A table of calculated lattice parameter b, net spin moment per atom, formation energy and volume per atom for crystals of space group Pmna

The table lists the lattice parameter b, net spin moment per atom, formation energy and volume per atom of 13 crystals of space group Pmna, calculated with PBE+U in VASP.

| crystal | b (Å) | net moment per atom (μB) | formation energy (eV/atom) | volume per atom (Å³) |
|---|---|---|---|---|
| LiCo5O8 | 5.714 | 0.0 | -1.408 | 9.4 |
| NaGa3Co2O8 | 6.032 | 0.0 | -1.839 | 10.8 |
| NaMn2Ga3O8 | 6.115 | 0.0 | -1.991 | 11.2 |
| LiGa3Co2O8 | 5.706 | 0.0 | -1.945 | 9.7 |
| LiGa3Fe2O8 | 5.898 | 0.0 | -2.094 | 10.5 |
| NaCrGa4O8 | 5.968 | 0.2 | -2.232 | 10.8 |
| Fe5AgO8 | 6.125 | 0.4 | -1.478 | 11.5 |
| Cr2Ga3AgO8 | 6.470 | 0.4 | -1.801 | 11.3 |
| FeAs2O6 | 4.999 | 0.4 | -1.586 | 17.6 |
| V5AgO8 | 6.221 | 0.7 | -2.173 | 11.9 |
| Cr5AgO8 | 6.449 | 1.1 | -1.899 | 11.4 |
| Cr5TlO8 | 6.551 | 1.2 | -1.934 | 12.0 |
| NaMn5O8 | 6.239 | 1.4 | -1.970 | 11.5 |

The net spin moment per atom tended to rise with the lattice parameter b. Against this tendency, the lattice parameter b of NaGa3Co2O8 (6.032 Å) exceeded that of FeAs2O6 (4.999 Å), while the net spin moment per atom of NaGa3Co2O8, at 0.0 μB, was smaller than that of FeAs2O6, at 0.4 μB. It should be kept in mind that such calculations did not determine whether each of these crystals can be made, as some are purely hypothetical.